Comparing crystals that contain titanium by density of states near the Fermi level and Fermi velocity

Using VASP 6.6.1 and PBE, we calculated the density of states near the Fermi level and Fermi velocity for 11 crystals that contain titanium, and the table shows the results. For the geometry, an earlier relaxation with PBEsol was used. The mean atomic mass is simply worked out from the formula, not calculated like the other properties.

```
crystal            DOS within 0.2 eV of the Fermi level (states/eV per atom)  mean Fermi velocity (×10⁵ m/s)  mean atomic mass (u)
Ti2AlCu (I4/mmm)                                                        1.17                             3.2                  46.6
Ti2GaCu (I4/mmm)                                                        1.08                             3.2                  57.3
Ti2Zn (I4/mmm)                                                          0.98                             2.8                  53.7
TiAlRu2 (Heusler)                                                       0.88                             3.4                  69.2
TiZn2Pd (P4/mmm)                                                        0.80                             3.4                  71.3
Ti2N (R-3m)                                                             0.80                             3.1                  36.6
TiAl (C2/m)                                                             0.66                             3.2                  37.4
TiTaAl2 (P4/mmm)                                                        0.62                             4.7                  70.7
TiAl3 (I4/mmm)                                                          0.44                             4.6                  32.2
TiMoC2 (P-6m2)                                                          0.40                             5.7                  42.0
TiWSi2 (Imm2)                                                           0.36                             5.2                  72.0
```

No crystal in the table exceeds the Fermi velocity of TiMoC2, at 5.7 ×10⁵ m/s, and none falls below that of Ti2Zn, at 2.8 ×10⁵ m/s. Here density of states near the Fermi level and Fermi velocity pull in opposite directions. Where the density of states near the Fermi level is higher, the Fermi velocity is usually lower. Compare TiAlRu2 with TiAl. TiAlRu2 has a higher density of states near the Fermi level, 0.88 states/eV per atom against 0.66 states/eV per atom, and still its Fermi velocity, at 3.4 ×10⁵ m/s, is higher than that of TiAl, at 3.2 ×10⁵ m/s. A further case involves Ti2AlCu and Ti2Zn: although Ti2AlCu has the higher density of states near the Fermi level, 1.17 states/eV per atom to the 0.98 states/eV per atom of Ti2Zn, the Fermi velocity of Ti2AlCu is higher, 3.2 ×10⁵ m/s against 2.8 ×10⁵ m/s.